Calculated maximum zone-centre phonon frequency without LO shift, mean nearest-neighbour distance and minimum optical phonon frequency of crystals of three elements

This section collects maximum zone-centre phonon frequency without LO shift, mean nearest-neighbour distance and minimum optical phonon frequency for 11 crystals of three elements. All values are my own PET-OMat-S results from UPET.

```
crystal   structure  max. phonon at Γ, no LO shift (cm⁻¹)  mean nearest-neighbour distance (Å)  min. optical phonon at Γ (cm⁻¹)
Ag2AuIr        Pmm2                                   180                                2.812                            39.07
FeNi4S8        R-3m                                   344                                2.281                            69.37
Li2SnPb     Heusler                                   256                                3.045                            16.75
YRu2Si2      I4/mmm                                   391                                2.536                           135.29
ZrCo3Si4       Pmm2                                   466                                2.372                           −35.82
AlAgSe2       I-42d                                   343                                2.487                            27.23
SrScC4         C2/m                                  1711                                1.688                           111.69
MgIrAs2         R3m                                   254                                2.425                            36.85
Al4Pt3Ir         Pm                                   309                                2.541                            70.52
Mg2PbSe3      P-3m1                                   293                                2.828                            55.42
Hf3Ge3N8         Pm                                   850                                1.916                           −98.11
```

- Li2SnPb has the largest mean nearest-neighbour distance in the table, at 3.045 Å, and SrScC4 the smallest, at 1.688 Å.
- Crystals with a higher maximum zone-centre phonon frequency without LO shift mostly have a smaller mean nearest-neighbour distance.
- The tendency does not hold for Al4Pt3Ir and MgIrAs2. Although Al4Pt3Ir has the higher maximum zone-centre phonon frequency without LO shift, 309 cm⁻¹ compared with 254 cm⁻¹, its mean nearest-neighbour distance of 2.541 Å is larger than the 2.425 Å of MgIrAs2.
- Although the maximum zone-centre phonon frequency without LO shift of Li2SnPb (256 cm⁻¹) is close to that of MgIrAs2 (254 cm⁻¹), their values of mean nearest-neighbour distance, 3.045 Å and 2.425 Å, are well separated.

I report imaginary phonon frequencies with a minus sign in the table. A structure with such a mode is not stable in this form.